We calculated the density and band gap of 10 crystals of three elements with PBEsol+D3(BJ) in the unnamed code. The results are collected in the table.

```
crystal  structure  density (g/cm³)  band gap (eV)
Si2N2O      Cmc2_1              2.8          5.094
AlCuS2    P6_3/mmc              3.6          1.177
AlAgS2       I-42d              4.1          1.916
KNbO3         P4mm              4.8          1.586
ScAgO2        R-3m              5.8          2.200
AlAgO2        R-3m              6.5          1.565
AlAuS2    P6_3/mmc              6.5          1.266
Sb2Te2S        R3m              6.5          0.216
Hg4Te3S      P-43m              8.2          0.000
W2SeS3        C2/m              8.8          0.612
```

Of the crystals listed, Si2N2O has the largest band gap (5.094 eV) and Hg4Te3S the smallest (0.000 eV). As a tendency, the band gap is smaller for the crystals with a higher density. ScAgO2 and AlCuS2 run against this tendency. The density is 5.8 g/cm³ for ScAgO2 and 3.6 g/cm³ for AlCuS2, but the band gap of ScAgO2, 2.200 eV, is larger than that of AlCuS2, 1.177 eV. Crystals that contain sulfur, 6 in this table, reach a mean band gap of 0.865 eV. The remaining crystals have a mean of 2.611 eV.